Density, formation energy and mean nearest-neighbour distance for crystals that contain sulfur

Here we collect 15 crystals that contain sulfur. For each one the table gives the density, formation energy and mean nearest-neighbour distance, calculated with vdW-DF-C09 using SIESTA 5.4.2.

<table>
<tr><th>crystal</th><th>density (g/cm³)</th><th>formation energy (eV/atom)</th><th>mean nearest-neighbour distance (Å)</th></tr>
<tr><td>Bi4Se3S3 (P2/m)</td><td>7.09</td><td>-0.48</td><td>2.840</td></tr>
<tr><td>Ge4PbS5 (I4/mmm)</td><td>5.10</td><td>-0.55</td><td>2.630</td></tr>
<tr><td>Cd4SnS5 (R-3m)</td><td>5.83</td><td>-0.72</td><td>2.729</td></tr>
<tr><td>ReMo3S8 (Pmm2)</td><td>5.89</td><td>-1.11</td><td>2.401</td></tr>
<tr><td>Hf2TeSe2S (Cm)</td><td>7.48</td><td>-1.37</td><td>2.629</td></tr>
<tr><td>HgGe4S5 (I4/mmm)</td><td>5.44</td><td>-0.55</td><td>2.649</td></tr>
<tr><td>Sr2CuS3 (Immm)</td><td>4.02</td><td>-1.71</td><td>2.530</td></tr>
<tr><td>BaAg2S2 (P-3m1)</td><td>6.02</td><td>-1.11</td><td>2.724</td></tr>
<tr><td>CdGe4S5 (I4/mmm)</td><td>4.73</td><td>-0.60</td><td>2.700</td></tr>
<tr><td>Ga4Te2SeS (P3m1)</td><td>4.99</td><td>-0.45</td><td>2.511</td></tr>
<tr><td>ZrHf2Se5S (P3m1)</td><td>6.66</td><td>-1.47</td><td>2.650</td></tr>
<tr><td>CuBiS2 (Amm2)</td><td>6.94</td><td>-0.25</td><td>2.502</td></tr>
<tr><td>GeS (Pnma)</td><td>4.32</td><td>-0.56</td><td>2.482</td></tr>
<tr><td>TiPtSe2S2 (C2/m)</td><td>6.46</td><td>-0.86</td><td>2.468</td></tr>
<tr><td>Bi4Se5S (Pm)</td><td>7.38</td><td>-0.45</td><td>2.889</td></tr>
</table>

The highest formation energy in the table belongs to CuBiS2 (-0.25 eV/atom). The lowest formation energy belongs to Sr2CuS3 (-1.71 eV/atom). Knowing the mean nearest-neighbour distance of one of these crystals tells you little about its formation energy.

Averaged over the 3 crystals that contain bismuth, the formation energy is -0.39 eV/atom, compared with -0.92 eV/atom for the rest. The mean nearest-neighbour distance of Ge4PbS5 (2.630 Å) is very close to that of Hf2TeSe2S (2.629 Å). Their formation energy, -0.55 eV/atom and -1.37 eV/atom, is clearly different.